I used VASP with PBE to calculate the distance to the site's neighbours, substitution energy and maximum gap near the Fermi level for 10 hafnium-doped crystals. The table gives the values I obtained.

| crystal | crystal structure | defect | mean distance to neighbours (Å) | substitution energy (eV) | max. gap near the Fermi level (eV) |
|---|---|---|---|---|---|
| NbMnO4 | Cmmm | Hf-doped, cell of 24 atoms | 2.07 | −5.29 | 0.2 |
| MgAlGaO4 | R3m | Hf-doped, cell of 28 atoms | 2.14 | −1.60 | 1.5 |
| Y3SiBrN4 | P-43m | Hf-doped, cell of 36 atoms | 2.37 | 1.50 | 1.6 |
| SrSnO3 | cubic perovskite | Hf-doped, cell of 40 atoms | 2.06 | −6.32 | 1.7 |
| K2NbSbO6 | Fm-3m | Hf-doped, cell of 40 atoms | 2.07 | −0.43 | 1.9 |
| KYC4 | C2/m | Hf-doped, cell of 36 atoms | 2.33 | 1.22 | 1.9 |
| Ba2ZrTiO6 | P4mm | Hf-doped, cell of 40 atoms | 2.10 | −0.40 | 2.3 |
| LiNbO3 | R3c | Hf-doped, cell of 40 atoms | 2.04 | 0.49 | 3.4 |
| LuYO3 | P3m1 | Hf-doped, cell of 30 atoms | 2.18 | 2.20 | 4.1 |
| LaYAl2O6 | R32 | Hf-doped, cell of 40 atoms | 2.17 | 3.99 | 4.6 |

The distance to the site's neighbours ranges from 2.04 Å for Hf-doped LiNbO3 to 2.37 Å for Hf-doped Y3SiBrN4. When I compared the distance to the site's neighbours with the substitution energy, a larger distance to the site's neighbours was most of the time linked to a higher substitution energy. An example that breaks the pattern is Hf-doped MgAlGaO4 compared with Hf-doped LiNbO3. Its distance to the site's neighbours (2.14 Å) is larger than that of Hf-doped LiNbO3 (2.04 Å), and still its substitution energy (−1.60 eV) is lower than the 0.49 eV of Hf-doped LiNbO3. The 4 crystals that contain yttrium have a mean distance to the site's neighbours of 2.26 Å, while the others have a mean of 2.08 Å.